UPET calculations with PET-OMat-S supplied the elastic constant C33, longitudinal speed of sound and maximum zone-centre phonon frequency without LO shift of the 13 crystals that contain mercury tabulated below.

```
crystal      structure  C33 (GPa)  longitudinal speed of sound (km/s)  max. phonon at Γ, no LO shift (cm⁻¹)
Zn2CdHgS4         P3m1     110.07                                 4.2                                   315
LuVHg             I4mm      90.90                                 3.1                                   155
Cs4Ni3HgF12       R-3m      83.61                                 3.5                                   444
Cd3Hg2SeS4         R3m      82.69                                 3.5                                   276
Cd3HgSeS3         P3m1      81.67                                 3.7                                   272
Mg5Hg3Se4S4        R3m      79.25                                 3.9                                   355
Hg3SeS2           P31m      78.34                                 3.0                                   248
ZnHg2Te2S         P3m1      76.28                                 2.8                                   238
Hg3TeS2           P3m1      73.03                                 2.8                                   253
Ac4MgHgGe2        R-3m      66.56                                 2.7                                   182
Hg8Te3Se4S        P3m1      65.20                                 2.7                                   230
Cd2HgTe2Se       I-4m2      45.68                                 3.0                                   153
Mn2HgTe3         I-4m2      39.81                                 2.9                                   177
```

Between Mn2HgTe3, at 39.81 GPa, and Zn2CdHgS4, at 110.07 GPa, lie all other elastic constants C33 of the table. A higher longitudinal speed of sound goes, on the whole, with a higher elastic constant C33. Mg5Hg3Se4S4 runs against this tendency: its longitudinal speed of sound of 3.9 km/s is higher than that of LuVHg (3.1 km/s), yet its elastic constant C33, 79.25 GPa, is lower than the 90.90 GPa of LuVHg. A further exception is Cd2HgTe2Se: its longitudinal speed of sound of 3.0 km/s is higher than the 2.8 km/s of ZnHg2Te2S, yet its elastic constant C33 of 45.68 GPa is lower than that of ZnHg2Te2S (76.28 GPa). Split by whether they contain tellurium, the crystals give mean elastic constants C33 of 60.00 GPa for the 5 that do and 84.14 GPa for the others.